# Data set: density and mean nearest-neighbour distance of crystals that contain silicon

For 10 crystals that contain silicon, we report the density and mean nearest-neighbour distance as obtained from calculations with r2SCAN, run in GPAW 26.7.0. The mean atomic mass in the table is not a result of the calculations but follows directly from the chemical formula.

```
crystal      structure  density (g/cm³)  mean nearest-neighbour distance (Å)  mean atomic mass (u)
Si2C              Imm2              2.9                                1.981                 22.73
Cs4Si3Te3         Fmm2              3.8                                3.020                 99.87
SiGe        I2_12_12_1              3.9                                2.387                 50.36
SiGe2           C222_1              4.8                                2.434                 57.78
SiGe7             P3m1              5.0                                2.432                 67.06
Ti2TaNbSi8          Pm              5.6                                2.502                 49.52
Cu2SiTe3          Imm2              5.7                                2.536                 89.66
HfSi2C3         P6_3mc              6.1                                1.936                 45.12
HfTiV2Si4           Pm              6.3                                2.467                 55.07
Co6NiPdSi8          R3              7.0                                2.316                 46.46
```

- The mean nearest-neighbour distance is largest for Cs4Si3Te3, with 3.020 Å, and smallest for HfSi2C3, with 1.936 Å.
- In general, the mean nearest-neighbour distance follows the mean atomic mass: where the mean atomic mass is higher, the mean nearest-neighbour distance is usually larger too.
- One departure from this trend is SiGe7: its mean atomic mass of 67.06 u is higher than that of Ti2TaNbSi8 (49.52 u), yet its mean nearest-neighbour distance, 2.432 Å, is smaller than the 2.502 Å of Ti2TaNbSi8.

It should be kept in mind that calculations like these cannot tell whether all of the crystals can be made, and some of them have so far existed only on paper.